Calculated change in volume per atom, maximum gap near the Fermi level and distance to the site's neighbours for 9 point defects in crystals that contain gallium (r2SCAN, the unnamed code).

```
crystal    crystal structure                                                             defect  change in volume (%)  max. gap near the Fermi level (eV)  mean distance to neighbours (Å)
Ga2O3                   C2/m                                         Hf-doped, cell of 30 atoms                   4.6                                2.94                            2.092
ScAl2GaN4                 Pm  Hf-doped, +3% biaxial strain in the (010) plane, cell of 32 atoms                   0.1                                2.92                            2.083
GaAlP2                Pmc2_1                                         Ge-doped, cell of 32 atoms                   0.9                                1.42                            2.421
Ga2AsP                    Cm                                                              25% S                   1.5                                1.08                            2.455
Al3Ga2Sb5                 C2                                         Sn-doped, cell of 30 atoms                   2.4                                1.03                            2.855
Ga2In3P5                 R3m                                         Mg-doped, cell of 30 atoms                  -0.6                                0.94                            2.492
GaInO3              P6_3/mmc                                                             25% Pb                   3.2                                0.66                            2.314
GaCuTeSe          I2_12_12_1                                         Sb-doped, cell of 32 atoms                   1.3                                0.41                            2.555
SrGa2Te4                Cccm                                         Ag-doped, cell of 28 atoms                  -1.8                                0.37                            3.653
```

Range of maximum gap near the Fermi level: from 0.37 eV for Ag-doped SrGa2Te4 up to 2.94 eV for Hf-doped Ga2O3. Most crystals with a larger maximum gap near the Fermi level have a smaller distance to the site's neighbours, but the trend is not strict. Compare Ga2AsP with 25% S with GaInO3 with 25% Pb: Ga2AsP with 25% S has the larger maximum gap near the Fermi level (1.08 eV against 0.66 eV) but the larger distance to the site's neighbours (2.455 Å against 2.314 Å).